The table lists minimum direct gap and effective electron mass for 8 crystals of three elements. I calculated all values with MVS in VASP. I relaxed all crystal structures with r2SCAN before these calculations.

| crystal | minimum direct gap (eV) | electron mass (mₑ) |
|---|---|---|
| LiGaS2 (I-42d) | 4.2 | 0.4 |
| NaGaS2 (I-42d) | 4.0 | 0.3 |
| AlInO3 (R3c) | 3.6 | 0.3 |
| ZrSi3C4 (Amm2) | 2.1 | 0.4 |
| LuInN2 (I4_1/amd) | 2.0 | 0.2 |
| MgCdO2 (I-42d) | 1.9 | 0.3 |
| NbRhSi (half-Heusler) | 1.1 | 0.2 |
| GaAuS2 (I-42d) | 1.1 | 0.2 |

The effective electron mass and the minimum direct gap tend to rise together in this table. One exception: ZrSi3C4 has a larger effective electron mass than NaGaS2, 0.4 mₑ against 0.3 mₑ, but its minimum direct gap is smaller, 2.1 eV against 4.0 eV.